Here are 11 crystals that contain vanadium with their basal-plane product of resistivity and mean free path and elastic constant C44. The values come from PBEsol calculations run in the unnamed plane-wave code. Keep in mind that some of these crystals exist only on paper. Calculations of this kind don't show which ones can be made.

```
crystal,structure,basal-plane product of resistivity and mean free path (×10⁻¹⁶ Ω m²),C44 (GPa)
VN,WC type,44.78,298.2
Ta2VN3,P-62m,25.70,193.6
VSiGe,P4/nmm,11.29,178.4
Hf2VCN2,P3m1,9.68,202.9
NbVC,I-4m2,9.23,85.0
TiTaVC3,I4mm,8.85,186.2
Ta2VC3,P-3m1,8.79,253.0
VWC2,R3m,8.72,59.4
V3Pd2,I4/mmm,7.68,77.1
Ta2VMo3,P4/mmm,6.43,52.8
Nb2VCN2,I4mm,4.73,106.2
```

Crystals with a higher elastic constant C44 mostly have a larger basal-plane product of resistivity and mean free path as well, though not in every case. Ta2VC3 and VSiGe go against this. Ta2VC3 has the higher elastic constant C44 of the two (253.0 GPa against 178.4 GPa), yet its basal-plane product of resistivity and mean free path is smaller: 8.79 ×10⁻¹⁶ Ω m² against 11.29 ×10⁻¹⁶ Ω m². Of all the crystals here, Ta2VMo3 has the lowest elastic constant C44, 52.8 GPa, and VN the highest, 298.2 GPa.